### Computed density of states near the Fermi level, density and volume per atom across crystals that contain copper

For 10 crystals that contain copper, the table gives density of states near the Fermi level, density and volume per atom. The values come from PBEsol calculations that I run in GPAW 26.7.0. The mean atomic mass is taken from the formula, not from the calculations.

```
crystal   structure  DOS within 0.2 eV of the Fermi level (states/eV per atom)  mean atomic mass (u)  density (g/cm³)  volume per atom (Å³)
ZrCu      CsCl type                                                        1.4                  77.4            7.663                 16.77
CuRu2        I4/mcm                                                        1.1                  88.6           11.312                 13.00
TlCu2S2      I4/mmm                                                        0.5                  79.1            7.165                 18.34
CuAuSn8        C222                                                        0.5                 121.0            8.373                 24.00
CuAg5Sn2       Pmm2                                                        0.3                 105.0            9.976                 17.48
Al2CuAg        Pmm2                                                        0.2                  56.3            6.313                 14.82
Al4NiCu3     P4/mmm                                                        0.2                  44.7            5.872                 12.63
ZrCuSiAs     P4/nmm                                                        0.2                  64.4            6.792                 15.75
Cu2GeTe3       Imm2                                                        0.2                  97.1            6.161                 26.17
Cu2GeSe3       Imm2                                                        0.2                  72.8            5.674                 21.30
```

I see a tendency for the density of states near the Fermi level to be higher in crystals whose density is higher. CuAg5Sn2 and ZrCu go against this: CuAg5Sn2 has the higher density (9.976 g/cm³ against 7.663 g/cm³), yet its density of states near the Fermi level is lower, 0.3 states/eV per atom against 1.4 states/eV per atom. The density is highest for CuRu2, at 11.312 g/cm³, and lowest for Cu2GeSe3, at 5.674 g/cm³.